# The densities of states near the Fermi level of crystals of space group P3m1

Calculations with PBEsol in ABINIT 10.8.3 yield the densities of states near the Fermi level for 10 crystals of space group P3m1. These values make up the table. A separate relaxation with PBE supplied the crystal structures. Unlike the other columns, the mean atomic mass requires no calculation beyond the formula.

| crystal | mean atomic mass (u) | DOS within 0.2 eV of the Fermi level (states/eV per atom) |
|---|---|---|
| InB2P3 | 38.23 | 0.23 |
| B2SbP3 | 39.38 | 0.17 |
| NbCrCN | 42.73 | 0.23 |
| NbMoCN | 53.72 | 0.19 |
| Si6GePb | 56.04 | 0.16 |
| NbWCN | 75.69 | 0.14 |
| Ge3Sn | 84.15 | 0.10 |
| SiGe4Sn3 | 84.34 | 0.18 |
| CoPd3Te2Se2 | 98.92 | 0.74 |
| SiGe4Pb3 | 117.53 | 0.34 |

Of all crystals in the table, CoPd3Te2Se2 has the highest density of states near the Fermi level, at 0.74 states/eV per atom. The lowest density of states near the Fermi level belongs to Ge3Sn, at 0.10 states/eV per atom. Within this set, knowing the density of states near the Fermi level of a crystal says little about its mean atomic mass. The density of states near the Fermi level falls steadily in the series NbCrCN 0.23 states/eV per atom, NbMoCN 0.19 states/eV per atom, NbWCN 0.14 states/eV per atom, in which one element descends its group.